Below are 6 crystals that contain sulfur, each with its mean nearest-neighbour distance and effective electron mass as calculated with r2SCAN+D3(BJ)-ATM+SOC in the unnamed code.

```
crystal           mean nearest-neighbour distance (Å)  electron mass (mₑ)
PtSn3S8 (P-3m1)                                  2.47                 1.3
W3MoS8 (P-6m2)                                   2.40                 0.7
PtSnS4 (P2/m)                                    2.42                 0.6
SnS2 (CdI2 type)                                 2.57                 0.5
PtS2 (CdI2 type)                                 2.39                 0.3
InS (R-3m)                                       2.52                 0.2
```

Sorting by effective electron mass does not bring the mean nearest-neighbour distance into any clear order. The effective electron mass ranges from 0.2 mₑ for InS up to 1.3 mₑ for PtSn3S8. Mean effective electron mass: 0.8 mₑ for the 3 crystals that contain tin, 0.4 mₑ for all others.